The table lists the outward shift of the neighbours, density of states near the Fermi level and defect formation energy of 14 point defects in crystals that contain niobium, calculated with PBEsol in the unnamed plane-wave code.

| crystal | crystal structure | defect | mean outward shift of neighbours (Å) | DOS within 0.4 eV of the Fermi level (states/eV per atom) | defect formation energy (eV) |
|---|---|---|---|---|---|
| TaNbAl6 | Cmmm | Nb-on-Ta antisite, −0.75% biaxial strain in the (010) plane, cell of 32 atoms | 0.00 | 0.161 | -0.44 |
| Ta2NbC3 | P-3m1 | C vacancy (next to 6 Ta), cell of 23 atoms | 0.03 | 0.361 | 0.72 |
| NbW2Si6 | C222 | W-on-Nb antisite, cell of 36 atoms | -0.01 | 0.213 | 0.90 |
| NbAl6W | P4/mmm | Nb-on-Al antisite (next to 8 Al, 2 Nb and 2 W), cell of 32 atoms | 0.01 | 0.407 | 1.09 |
| Ta6NbCu2Ru5 | Pm | Cu-on-Ru antisite (site 5 of 5), cell of 28 atoms | 0.00 | 0.677 | 1.17 |
| Nb2Si3C5 | P3m1 | C vacancy (site 2 of 5), cell of 39 atoms | -0.03 | 0.366 | 1.49 |
| TaNbSi2C4 | P3m1 | C vacancy (next to 3 Si and 1 Ta), cell of 31 atoms | -0.11 | 0.435 | 1.79 |
| Nb3Ga | Pm-3n | Nb vacancy, cell of 31 atoms | 0.00 | 1.117 | 2.00 |
| Nb2Al3Ni | P6_3/mmc | Al vacancy, cell of 35 atoms | -0.03 | 0.612 | 3.14 |
| TaNbP2 | Cm | P vacancy (site 2 of 6), cell of 35 atoms | 0.00 | 0.310 | 4.53 |
| NbWSe2S2 | – | W vacancy, sheet, cell of 35 atoms | 0.01 | 0.520 | 5.12 |
| NbVO4 | P2_1/c | O vacancy (next to 2 Nb and 1 V), cell of 35 atoms | -0.02 | 0.455 | 5.74 |
| TiTaNb2C4 | P2/m | Ti vacancy, cell of 31 atoms | 0.05 | 0.291 | 6.11 |
| Sr3NbAl2O9 | P-3m1 | Sr-on-Al antisite, cell of 45 atoms | 0.25 | 0.370 | 7.45 |

The outward shift of the neighbours ranges from -0.11 Å for the C vacancy in TaNbSi2C4 to 0.25 Å for the Sr-on-Al antisite in Sr3NbAl2O9. The data give no clear link between the density of states near the Fermi level and the outward shift of the neighbours. Averaged over the 3 crystals that contain silicon, the outward shift of the neighbours is -0.05 Å. Over the remaining crystals it is 0.03 Å. Each defect is neutral, and its energy is taken with respect to the pure elements as the source or sink of atoms.